# Crystals of three elements: volume per atom and density

The table below gives the calculated volume per atom and density of 10 crystals of three elements, obtained with PET-OMat-S in UPET. The mean atomic mass follows from the formula alone and needs no calculation.

| crystal | structure | mean atomic mass (u) | volume per atom (Å³) | density (g/cm³) |
|---|---|---|---|---|
| CoNi3Ag4 | R3m | 83.3 | 14.34 | 9.6 |
| Ru3Mo3P2 | Pm | 81.6 | 14.46 | 9.4 |
| FeNi2Mo | P4/mmm | 67.3 | 12.24 | 9.1 |
| KSnF3 | cubic perovskite | 43.0 | 21.13 | 3.4 |
| ZrTiN2 | P3m1 | 41.8 | 10.89 | 6.4 |
| KFeSe2 | C2/c | 63.2 | 27.93 | 3.8 |
| Co2SiO4 | spinel | 30.0 | 9.83 | 5.1 |
| Zn4Ni5Si | P4/mmm | 58.3 | 11.87 | 8.2 |
| ScZrHf2 | Pmm2 | 123.3 | 22.91 | 8.9 |
| MgGeN2 | Pna2_1 | 31.2 | 12.09 | 4.3 |

The density ranges from 3.4 g/cm³ for KSnF3 to 9.6 g/cm³ for CoNi3Ag4. In most cases a crystal with a higher density also has a higher mean atomic mass.

One exception is ZrTiN2, whose density of 6.4 g/cm³ is higher than the 3.8 g/cm³ of KFeSe2, whilst its mean atomic mass, 41.8 u, is lower than 63.2 u. Although its atoms are heavier, KFeSe2 is the less dense of the two. Its volume per atom is 27.93 Å³, against 10.89 Å³ for ZrTiN2. Likewise, Co2SiO4 has a higher density than KSnF3 (5.1 g/cm³ and 3.4 g/cm³ respectively), although the mean atomic mass of Co2SiO4, 30.0 u, is lower than that of KSnF3, 43.0 u. KSnF3 has heavier atoms than Co2SiO4, but at 21.13 Å³ per atom against 9.83 Å³ they are spread out enough to make it the less dense crystal. Splitting the table, the 3 crystals that contain nickel give a mean density of 9.0 g/cm³, the remainder 5.9 g/cm³.